A table of density and Young's modulus for crystals that contain gallium

For 8 crystals that contain gallium, the density and Young's modulus given below were calculated with PET-MAD-S 1.6 in UPET 0.3.1.

| crystal | structure | density (g/cm³) | Young's modulus (GPa) |
|---|---|---|---|
| GaAlP2 | Pmc2_1 | 3.22 | 121.3 |
| VGaO4 | Cmmm | 5.20 | 280.6 |
| AlGa2SbN2 | Cm | 5.72 | 149.0 |
| AlGaInAs2P | Cc | 4.59 | 94.2 |
| AlGa2In2BAs6 | Cm | 5.21 | 100.1 |
| MgGa2GeN4 | I-4 | 5.27 | 261.9 |
| AlGa7Sb4As4 | P3m1 | 5.21 | 85.0 |
| YAlGa2N4 | Pm | 5.11 | 181.1 |

The lowest density, 3.22 g/cm³, belongs to GaAlP2, and the highest, 5.72 g/cm³, to AlGa2SbN2. Ranked by Young's modulus, the crystals show no orderly sequence in density. Splitting the table into the 3 crystals that contain nitrogen and the rest gives a mean density of 5.37 g/cm³ for the first group and 4.69 g/cm³ for the second.